Properties of crystals of space group P-6m2: formation energies

Listed here are formation energies for 13 crystals of space group P-6m2. The values were obtained from calculations with r2SCAN in VASP. The mean atomic mass is not a calculated result. It follows directly from the chemical formula.

```
crystal      mean atomic mass (u)  formation energy (eV/atom)
Mg14AgSb                     35.6                       −0.05
GaInN2                       53.1                       −0.07
HfVN2                        64.4                       −1.47
GaCu6Sn                      71.2                       −0.02
MgMn6Ge3Sn3                  71.4                       −0.04
Cs2TiPCl                     76.0                       −0.98
SrIr2PbO6                    77.5                       −1.28
HfNbAlC                      77.6                       −0.71
Cu3BiAs2P                    82.9                        0.55
InCuPd                       94.9                       −0.26
RbGa6Au4                    117.4                       −0.24
RbIn6Au4                    142.0                       −0.33
RbTl6Au4                    190.9                       −0.14
```

Across the table, the mean atomic mass shows no clear dependence on the formation energy.